### Table of Young's modulus and band gap for crystals of space group P4/mmm that contain hydrogen

Below are Young's modulus and band gap of 11 crystals of space group P4/mmm that contain hydrogen. We calculated them with VASP at the PBEsol level.

```
crystal,Young's modulus (GPa),band gap (eV)
K2HF,36.21,3.9
K2HCl,25.61,3.5
K2HBr,22.13,3.1
K2HI,17.77,2.9
Li2HI,39.10,2.8
Na2HI,25.91,2.7
Ca2AsH,80.70,0.0
Cd2AsH,37.00,0.0
MgGaHC,170.23,0.0
MgAlHC,202.80,0.0
Zn2AsH,72.45,0.0
```

A higher Young's modulus mostly goes with a smaller band gap here. K2HF and K2HI go against this tendency. K2HF has the higher Young's modulus (36.21 GPa against 17.77 GPa), but its band gap is larger (3.9 eV against 2.9 eV).